I ran r2SCAN calculations in VASP for 11 crystals that contain titanium, and the table below gives the Poisson's ratio, elastic constant C44, Debye temperature and longitudinal speed of sound that came out of them.

| crystal | structure | Poisson's ratio | C44 (GPa) | elastic Debye temperature (K) | longitudinal speed of sound (km/s) |
|---|---|---|---|---|---|
| TiN | WC type | 0.2321 | 120.46 | 881 | 9.7 |
| TiO2 | P6_222 | 0.4329 | 4.89 | 285 | 6.6 |
| HfTi3N4 | Pm-3m | 0.2305 | 157.63 | 756 | 8.4 |
| TiRu2Sn | Heusler | 0.2761 | 118.10 | 463 | 6.2 |
| Ti3TlN | Pm-3m | 0.4572 | 36.58 | 185 | 4.8 |
| HfTiBr6 | Fm-3m | 0.2531 | 12.86 | 223 | 3.9 |
| TiNbAl2 | P4/mmm | 0.2710 | 123.94 | 506 | 6.9 |
| TiP | rock salt | 0.2423 | 64.42 | 608 | 7.9 |
| Ba2TiSnO6 | Fm-3m | 0.2383 | 113.88 | 563 | 6.9 |
| TiS | I4_1md | 0.2068 | 102.15 | 661 | 8.1 |
| HfTiN2 | P4/mmm | 0.2370 | 149.54 | 646 | 7.3 |

Of all the crystals in the table, TiN has the highest longitudinal speed of sound, at 9.7 km/s, while HfTiBr6 has the lowest, at 3.9 km/s. The longitudinal speed of sound follows the Debye temperature fairly well, in the sense that crystals whose Debye temperature is higher mostly have a higher longitudinal speed of sound too. An example that does not follow the pattern is TiRu2Sn, whose Debye temperature of 463 K exceeds the 285 K of TiO2, while the longitudinal speed of sound of TiRu2Sn (6.2 km/s) is lower than that of TiO2 (6.6 km/s).